Data brief on crystals of space group C2/m that contain nitrogen: mean nearest-neighbour distance, density of states near the Fermi level and density

I ran PBEsol calculations in Quantum ESPRESSO on 6 crystals of space group C2/m that contain nitrogen, and the table below collects their mean nearest-neighbour distance, density of states near the Fermi level and density.

```
crystal    mean nearest-neighbour distance (Å)  DOS within 0.2 eV of the Fermi level (states/eV per atom)  density (g/cm³)
Ta4Ru2N3                                2.0984                                                      0.596             14.3
Ta4Cr2N3                                2.0490                                                      0.629             13.4
HfNbN2                                  2.1857                                                      0.242             11.3
Ti2CN                                   2.1181                                                      0.319              5.3
Zr2HfTiN4                               2.1977                                                      0.361              8.7
Hf3Ta2N5                                2.2033                                                      0.313             14.6
```

As a rule, the density of states near the Fermi level is lower where the mean nearest-neighbour distance is larger, with some exceptions. Zr2HfTiN4 and HfNbN2 do not fit the tendency. With 2.1977 Å against 2.1857 Å, Zr2HfTiN4 has the larger mean nearest-neighbour distance, while its density of states near the Fermi level of 0.361 states/eV per atom is higher than the 0.242 states/eV per atom of HfNbN2. Hf3Ta2N5 has the largest mean nearest-neighbour distance here (2.2033 Å), while Ta4Cr2N3 has the smallest (2.0490 Å).